### Calculated minimum direct gaps of crystals that contain mercury

For this exercise we take 11 crystals that contain mercury and tabulate their minimum direct gaps, values that were calculated with HSE06 using the unnamed plane-wave code. The calculations were done on structures relaxed beforehand with a separate method, PBEsol. The mean atomic mass is fixed by the formula, so it is not among the calculated results.

```
crystal       structure  mean atomic mass (u)  minimum direct gap (eV)
Tl2HgSiTe4        I-42m                   143                     0.84
Zn2Hg3Pb3Se8       Cmm2                   124                     1.41
Zn3Hg3Te4Se2       P3m1                   122                     0.31
CaMg2Hg3O6         C2/m                    66                     3.64
Mg4Hg2Te3Se3       P3m1                    93                     0.31
Mg3Zn2Hg3Se8       Cmm2                    90                     1.58
Cd4Hg2Te3Se3       P3m1                   123                     0.19
Zn2Cd3Hg3Se8       Cmm2                   106                     1.05
Mg3Hg3Te4Se2       P3m1                   112                     0.93
Mg2ZnHg3O6         C2/m                    68                     3.15
Hg3SeS2              Cm                   124                     0.16
```

- The minimum direct gap ranges from 0.16 eV for Hg3SeS2 up to 3.64 eV for CaMg2Hg3O6.
- If we order the crystals by minimum direct gap, the mean atomic mass mostly decreases along the list, so a larger minimum direct gap tends to come with a lower mean atomic mass.
- A case that runs against it is Zn2Hg3Pb3Se8, whose minimum direct gap of 1.41 eV exceeds the 0.31 eV of Mg4Hg2Te3Se3, while its mean atomic mass of 124 u is higher than the value for Mg4Hg2Te3Se3, 93 u.
- If we split the table, the 8 crystals that contain selenium come to a mean minimum direct gap of 0.74 eV, and the remaining ones to 2.54 eV.